Computed density and volume per atom for crystals of two elements

We calculated the density and volume per atom of 19 crystals of two elements with PBE, running the calculations in VASP. The table gathers the results. The mean atomic mass in the table is not a result of the calculations. It follows directly from the chemical formula.

\begin{tabular}{lrrrr}
\hline
crystal & structure & mean atomic mass (u) & density (g/cm³) & volume per atom (Å³) \\
\hline
NbC2 & Pn-3m & 39.0 & 3.8 & 16.9 \\
BaNa3 & Cu3Au type & 51.6 & 1.8 & 46.6 \\
SnO3 & Fm-3m & 41.7 & 7.1 & 9.8 \\
Sn4Se3 & R-3m & 101.7 & 5.7 & 29.8 \\
Zr2F & I4/mmm & 67.1 & 5.2 & 21.6 \\
B3Br & R-3 & 28.1 & 2.9 & 16.2 \\
BaB5 & P6/mmm & 31.9 & 5.0 & 10.7 \\
Sr3Cl & Cu3Au type & 74.6 & 2.6 & 47.5 \\
Si2P & P6\_3/mmc & 29.0 & 3.3 & 14.5 \\
PtTe2 & CdI2 type & 150.1 & 9.6 & 26.0 \\
Sn3Cl & Cu3Au type & 97.9 & 5.9 & 27.4 \\
KZn3 & Cu3Au type & 58.8 & 3.8 & 25.4 \\
Si7N & Cmc2\_1 & 26.3 & 2.5 & 17.2 \\
Be4Se & P-4m2 & 23.0 & 2.0 & 19.3 \\
Be4Sb3 & Im-3m & 57.3 & 5.0 & 18.9 \\
Y4Pb3 & Pm-3m & 139.6 & 6.8 & 34.2 \\
CoBr & CsCl type & 69.4 & 6.7 & 17.1 \\
W2Sn & I4/mmm & 162.1 & 15.3 & 17.6 \\
SnH5 & P-6m2 & 20.6 & 3.5 & 9.8 \\
\hline
\end{tabular}

Scanning the density column, you will find the largest value for W2Sn, at 15.3 g/cm³, and the smallest for BaNa3, at 1.8 g/cm³. A crystal with a higher mean atomic mass will, more often than not, also have a higher density. Not every pair follows this rule. Sr3Cl has a higher mean atomic mass than BaB5 (74.6 u against 31.9 u), yet its density is lower: 2.6 g/cm³ against 5.0 g/cm³. Although the atoms of Sr3Cl are heavier, it is the less dense of the two. This is because its volume per atom is 47.5 Å³, compared with 10.7 Å³ for BaB5. If we take only the crystals that contain tin, there are 5 of them, and their mean density is 7.5 g/cm³. The remaining ones come to 4.4 g/cm³.